This table holds minimum direct gaps of 13 crystals of three elements. None of it is measured. I calculated everything with r2SCAN in the unnamed code. All structures had been relaxed with PBE first. The mean atomic mass is not a calculated result. It follows from the formula.

| crystal | mean atomic mass (u) | minimum direct gap (eV) |
|---|---|---|
| Na6BiSb (P-6m2) | 58.59 | 0.5 |
| Zr3HfO8 (C2/m) | 48.35 | 4.1 |
| Ga4InAs5 (R3m) | 76.83 | 0.2 |
| HfTiO4 (C2/m) | 48.39 | 3.4 |
| Mg3Cd2O5 (Immm) | 37.77 | 2.3 |
| CdHgS2 (P3m1) | 94.28 | 0.5 |
| HfGe5N8 (Pm) | 46.69 | 2.0 |
| GaIn3N4 (Cm) | 58.78 | 0.2 |
| CdHgS2 (Cm) | 94.28 | 0.6 |
| KInF4 (I-4m2) | 38.32 | 4.7 |
| HfTi3S8 (I-42m) | 48.21 | 0.6 |
| In3As2P (Imm2) | 87.55 | 0.2 |
| GaInN2 (R3m) | 53.14 | 0.4 |

The minimum direct gap and the mean atomic mass tend to move in opposite directions here. Compare CdHgS2 (P3m1) and GaIn3N4. The minimum direct gap of CdHgS2 (P3m1) is larger (0.5 eV against 0.2 eV), but its mean atomic mass, 94.28 u, is higher than that of GaIn3N4, 58.78 u. Averaged over the 3 crystals that contain oxygen, the minimum direct gap is 3.3 eV. For the others it is 1.0 eV.